Calculated work function, surface energy and mean nearest-neighbour distance of films that contain nitrogen

The table below lists the work function, surface energy and mean nearest-neighbour distance of 6 films that contain nitrogen, and every value in it was calculated with PBE in GPAW 26.7.0.

```
crystal,crystal structure,film,work function (eV),surface energy (J/m²),mean nearest-neighbour distance (Å)
HfN(110),rock salt,11.3 Å,3.67,2.64,2.22
HfNbCN(11-20),R3m,4.8 Å,3.69,2.94,2.16
AlN(110),rock salt,4.3 Å,4.39,3.40,2.00
AlWN2(11-20),P3m1,7.5 Å,3.62,1.25,1.89
TaNbN2(100),Amm2,13.3 Å,4.18,3.01,2.18
Ti2NCl(11-20),P-6m2,9.0 Å,3.40,0.87,2.17
```

Here the link is complete: if we sort the crystals by surface energy, they come out in exactly the same order as when we sort them by work function, without a single exception. If we sort the table by work function, AlN(110) comes out on top with 4.39 eV, and Ti2NCl(11-20) sits at the bottom with 3.40 eV.